**Calculated work function, surface energy and mean nearest-neighbour distance of films that contain titanium**

For 7 films that contain titanium, the table gives the work function, surface energy and mean nearest-neighbour distance, as calculated with PBEsol in VASP.

```
crystal,crystal structure,film,work function (eV),surface energy (J/m²),mean nearest-neighbour distance (Å)
HfTi3N2(010),Amm2,3.5 Å,3.806,2.41,2.0379
ZrTiN2(010),C2/m,6.2 Å,3.127,2.87,2.0457
HfTi2CN2(010),Imm2,8.7 Å,3.073,1.61,2.0769
TiNiSn(110),half-Heusler,10.4 Å,4.353,2.09,2.4757
ZrTiSi2(100),Pmn2_1,5.6 Å,3.933,2.07,2.4853
HfTiSi2(010),P2_1/m,3.7 Å,4.217,2.15,2.5232
TiAsTe(100),Immm,7.1 Å,4.624,1.24,2.6109
```

Crystals with a larger mean nearest-neighbour distance mostly have a larger work function as well. Counterexample: HfTi2CN2(010) and HfTi3N2(010). Mean nearest-neighbour distance: 2.0769 Å and 2.0379 Å. Work function: 3.073 eV and 3.806 eV. So HfTi2CN2(010) has the larger mean nearest-neighbour distance and yet the smaller work function. For the 3 crystals that contain nitrogen, the work function averages 3.335 eV. For the remaining crystals it averages 4.282 eV.